Mean nearest-neighbour distance and surface energy: films that contain selenium

This table holds calculated mean nearest-neighbour distance and surface energy for 12 films that contain selenium. The method is PET-MAD-S 1.6, and the program is UPET 0.3.1.

| crystal | crystal structure | film | mean nearest-neighbour distance (Å) | surface energy (J/m²) |
|---|---|---|---|---|
| CuSe(110) | zinc blende | 7.6 Å | 2.3003 | 0.55 |
| Mg4TeSeS2(11-20) | P3m1 | 6.3 Å | 2.4550 | 0.49 |
| MgHgTeSe(11-20) | P3m1 | 8.9 Å | 2.6237 | 0.25 |
| Zn5Se4S(100) | I-4m2 | 4.0 Å | 2.3364 | 0.38 |
| CdPbTeSe(11-20) | R3m | 6.5 Å | 2.7542 | 0.25 |
| InAgSe2(110) | I-42d | 12.9 Å | 2.5839 | 0.33 |
| SnPb2Se3(11-20) | P-3m1 | 10.7 Å | 2.9100 | 0.46 |
| CuSbSe2(010) | Pnma | 4.0 Å | 2.4062 | 0.20 |
| MgSe(001) | rock salt | 5.4 Å | 2.6364 | 0.37 |
| Ti3SeS2(010) | Cm | 9.8 Å | 2.4515 | 1.48 |
| ScSe(11-20) | NiAs type | 3.7 Å | 2.6599 | 0.75 |
| InSe(010) | Pnnm | 22.2 Å | 2.6677 | 0.78 |

The surface energy ranges from 0.20 J/m² for CuSbSe2(010) up to 1.48 J/m² for Ti3SeS2(010). In this table the surface energy and the mean nearest-neighbour distance show no clear relation. Averaged over the 3 crystals that contain sulfur, the surface energy is 0.78 J/m². Over the remaining ones it is 0.44 J/m².